For 8 crystals of three elements I calculated the band gaps with mBJ, running the calculations in VASP 6.6.1. The results are in the table that follows. The geometries were fixed in advance by a relaxation with r2SCAN, and these calculations used them as they were. The mean atomic mass is given by the formula and does not depend on the calculations.

| crystal | structure | mean atomic mass (u) | band gap (eV) |
|---|---|---|---|
| Zn2Hg3Te5 | Imm2 | 137.1 | 0.67 |
| GaIn4As5 | I-4 | 90.4 | 0.70 |
| BeGeAs2 | I-42d | 57.9 | 1.25 |
| ZrSiC2 | R3m | 35.8 | 1.54 |
| Fe2Se3O9 | P6_3/m | 35.2 | 2.06 |
| MgZnSe2 | P-4m2 | 61.9 | 3.25 |
| ZrHfO4 | P2_1/c | 55.6 | 4.80 |
| Si2GeO6 | C222 | 25.0 | 7.37 |

- Crystals with a higher mean atomic mass mostly have a smaller band gap.
- MgZnSe2 and ZrSiC2 go against this: with 61.9 u against 35.8 u, MgZnSe2 has the higher mean atomic mass, while its band gap (3.25 eV) is larger than that of ZrSiC2 (1.54 eV).
- Of all the crystals here, Si2GeO6 has the largest band gap (7.37 eV), while Zn2Hg3Te5 has the smallest (0.67 eV).
- The 3 crystals that contain oxygen have a mean band gap of 4.74 eV, the others one of 1.48 eV.